# Minimum optical phonon frequency and elastic constant C11 of crystals with the cubic perovskite structure

Here, 9 crystals with the cubic perovskite structure are listed with their minimum optical phonon frequency and elastic constant C11. Each value was computed with SevenNet-0 in SevenNet 0.13.0.

```
crystal  min. optical phonon at Γ (cm⁻¹)  C11 (GPa)
CsTlI3                             -30.4      17.47
CsTlBr3                             23.6      34.35
CsCdF3                              70.4      92.64
ScFeS3                            -170.3     184.11
ScGaO3                            -215.3     227.90
NdRuO3                            -256.5     249.84
NdCuO3                             -57.7     313.83
CaNbO3                             -95.3     339.40
TiGeO3                            -308.2     360.33
```

- Crystals with a higher minimum optical phonon frequency tend to have a lower elastic constant C11. This is a general trend and not a strict rule.
- Comparing CsCdF3 and CsTlI3 shows an exception. The minimum optical phonon frequency is higher for CsCdF3 (70.4 cm⁻¹) than for CsTlI3 (-30.4 cm⁻¹). The elastic constant C11, however, is higher for CsCdF3 (92.64 GPa) than for CsTlI3 (17.47 GPa).
- Of all crystals in the table, CsCdF3 has the highest minimum optical phonon frequency, at 70.4 cm⁻¹. TiGeO3 has the lowest minimum optical phonon frequency, at -308.2 cm⁻¹.
- The 3 crystals that contain caesium have a mean minimum optical phonon frequency of 21.2 cm⁻¹. The other crystals have a mean minimum optical phonon frequency of -183.9 cm⁻¹.

The table lists the phonon frequencies. Imaginary frequencies are written in it as negative values. Such a frequency shows that the structure is not stable in this form.